The table below lists the transverse speed of sound, bulk modulus and elastic constant C13 of 17 crystals that contain phosphorus, calculated with SevenNet-l3i5 in SevenNet.

\begin{tabular}{lrrrr}
\hline
crystal & structure & transverse speed of sound (km/s) & bulk modulus (GPa) & C13 (GPa) \\
\hline
SrAlP & P4/nmm & 2.60 & 44.15 & 14.65 \\
AlInBiP & P3m1 & 1.88 & 43.60 & 31.15 \\
Al2InAsP2 & P3m1 & 3.00 & 61.92 & 31.65 \\
Ga2InP3 & P6\_3mc & 2.86 & 62.94 & 35.54 \\
Zn3Si2GeP6 & P31m & 2.67 & 60.07 & 37.52 \\
Ga2SbP & P-4m2 & 2.49 & 57.56 & 41.96 \\
In3AsPN & P3m1 & 2.21 & 61.91 & 42.82 \\
Sr2NiCuP2 & P-6m2 & 2.67 & 69.46 & 44.11 \\
Al4AsP3 & R3m & 3.81 & 81.95 & 45.32 \\
In2SbP & R-3m & 1.67 & 59.36 & 51.05 \\
Ga2AsP & I-42d & 2.74 & 66.90 & 51.10 \\
NaTaP2 & R-3m & 2.22 & 68.83 & 54.00 \\
Fe2BiP & P-6m2 & 1.81 & 100.54 & 57.38 \\
B4P3N & P6\_3mc & 6.39 & 174.51 & 60.60 \\
LuPd4P2 & P4\_2/mnm & 1.55 & 128.09 & 109.98 \\
ZrNiP & P-62m & 2.60 & 175.95 & 142.58 \\
ZrFeP & P-62m & 3.09 & 221.50 & 203.40 \\
\hline
\end{tabular}

A higher bulk modulus mostly goes together with a higher elastic constant C13 in this table. Exceptions exist, such as Ga2InP3 compared with In2SbP. The bulk modulus of Ga2InP3 (62.94 GPa) is higher than that of In2SbP (59.36 GPa), but its elastic constant C13 (35.54 GPa) is lower than 51.05 GPa. Likewise, for Al2InAsP2 and Ga2SbP the bulk modulus is higher for Al2InAsP2 (61.92 GPa against 57.56 GPa), while the elastic constant C13 of Al2InAsP2 is lower (31.65 GPa against 41.96 GPa). Similar bulk modulus does not mean similar elastic constant C13 here: B4P3N and ZrNiP are at 174.51 GPa and 175.95 GPa in bulk modulus, but at 60.60 GPa and 142.58 GPa in elastic constant C13.